## Computed minimum direct gap, effective electron mass and volume per atom across crystals that contain phosphorus

For 14 crystals that contain phosphorus, the table gives minimum direct gap, effective electron mass and volume per atom. The values come from PBEsol calculations that I run in VASP. The column with the mean atomic mass needs no calculation beyond the formula.

| crystal | minimum direct gap (eV) | mean atomic mass (u) | electron mass (mₑ) | volume per atom (Å³) |
|---|---|---|---|---|
| B4P3N (Pmm2) | 0.502 | 19 | 0.364 | 10.051 |
| LiPF6 (R-3) | 7.830 | 19 | 0.842 | 11.046 |
| NaPCO (R3m) | 3.116 | 20 | 1.480 | 20.745 |
| Ca3AsPO8 (R3m) | 4.368 | 27 | 0.505 | 11.972 |
| ZrPN3 (Amm2) | 0.571 | 33 | 0.571 | 14.498 |
| Al4AsP3 (R3m) | 2.119 | 34 | 0.316 | 21.058 |
| SiGeP2O (P2_1) | 1.204 | 36 | 0.363 | 18.514 |
| Al2InP2N (Imm2) | 0.844 | 41 | 0.156 | 18.181 |
| LiHgPO4 (Pnma) | 1.566 | 43 | 0.419 | 12.083 |
| BaLiGaP2 (I-4m2) | 0.402 | 55 | 0.282 | 20.626 |
| TlPO3 (P-42_1c) | 3.400 | 57 | 0.569 | 15.908 |
| P2Se5 (Fdd2) | 0.522 | 65 | 0.503 | 28.164 |
| GaIn2P3 (Cm) | 0.739 | 65 | 0.067 | 23.525 |
| SrCdSn2P4 (I-4) | 0.320 | 70 | 0.071 | 27.608 |

P2Se5 has the largest volume per atom in the table, 28.164 Å³, and B4P3N the smallest, 10.051 Å³. Crystals with a higher mean atomic mass mostly have a larger volume per atom as well, though not without exception. LiHgPO4 and NaPCO go against this: LiHgPO4 has the higher mean atomic mass (43 u against 20 u), yet its volume per atom is smaller, 12.083 Å³ against 20.745 Å³.